The volume per atom and density of 9 crystals that contain antimony were computed at the PBE level with VASP 6.6.1. The table below gives the results. The mean atomic mass in the table was not a calculated result but followed from the formula.

```json
[
  {"crystal": "NiSb (zinc blende)", "mean atomic mass (u)": 90.23, "volume per atom (Å³)": 23.25, "density (g/cm³)": 6.444},
  {"crystal": "Ge2Sb2Se (P2_1/m)", "mean atomic mass (u)": 93.55, "volume per atom (Å³)": 28.00, "density (g/cm³)": 5.548},
  {"crystal": "Ga4Sb3As (P-43m)", "mean atomic mass (u)": 89.89, "volume per atom (Å³)": 28.44, "density (g/cm³)": 5.248},
  {"crystal": "GaSb5 (P6/mmm)", "mean atomic mass (u)": 113.09, "volume per atom (Å³)": 30.79, "density (g/cm³)": 6.099},
  {"crystal": "CsTaSb2 (P6_3/mmc)", "mean atomic mass (u)": 139.34, "volume per atom (Å³)": 32.11, "density (g/cm³)": 7.206},
  {"crystal": "In4Sb3As (P-43m)", "mean atomic mass (u)": 112.44, "volume per atom (Å³)": 34.74, "density (g/cm³)": 5.374},
  {"crystal": "InSb3 (ReO3 type)", "mean atomic mass (u)": 120.03, "volume per atom (Å³)": 47.86, "density (g/cm³)": 4.164},
  {"crystal": "Rb4ZnSb2 (P4/mmm)", "mean atomic mass (u)": 92.97, "volume per atom (Å³)": 48.15, "density (g/cm³)": 3.206},
  {"crystal": "Sb2Te4O (P6/mmm)", "mean atomic mass (u)": 109.99, "volume per atom (Å³)": 51.83, "density (g/cm³)": 3.524}
]
```

In general, the volume per atom was smaller where the density was higher. Against this, CsTaSb2 had a higher density than Ge2Sb2Se (7.206 g/cm³ and 5.548 g/cm³), while its volume per atom was larger (32.11 Å³ and 28.00 Å³). CsTaSb2 came out denser than Ge2Sb2Se while occupying more volume per atom. Its atoms weighed 139.34 u on average against 93.55 u for Ge2Sb2Se, and with density given by mean atomic mass over volume per atom, that accounted for the result.